Calculated minimum optical phonon frequency and density of crystals that contain lead

For 10 crystals that contain lead, the table gives the minimum optical phonon frequency and density. These are calculated values, obtained with PBEsol in VASP.

```
crystal    structure  min. optical phonon at Γ (cm⁻¹)  density (g/cm³)
Fe3Pb          Fm-3m                           151.04             11.3
Cu3Pb          P-6m2                            90.57              9.7
CaLiPb2        F-43m                            68.15              6.9
Mg2PbN2        P-3m1                            62.38              6.5
Si9Pb           Imm2                            51.35              3.5
PbSe        P6_3/mmc                            35.24              6.8
PbSbS2Br        C2/m                            19.51              5.7
BeSnPbSe3       P3m1                            18.26              6.4
PbSnS2          Pmm2                           −79.55              6.5
SrLi2PbH6     P4/mmm                          −191.95              5.0
```

The minimum optical phonon frequency and the density tend to move in the same direction here, so crystals with a higher minimum optical phonon frequency generally have a higher density. Compare Si9Pb and PbSnS2. The minimum optical phonon frequency is higher for Si9Pb (51.35 cm⁻¹ against −79.55 cm⁻¹), but the density of Si9Pb is lower (3.5 g/cm³ against 6.5 g/cm³), contrary to the trend. Of all the crystals listed, Fe3Pb has the highest minimum optical phonon frequency (151.04 cm⁻¹) and SrLi2PbH6 the lowest (−191.95 cm⁻¹).

Negative values in the frequency table below are how imaginary phonon frequencies are listed. Where one appears, the structure is not stable as given.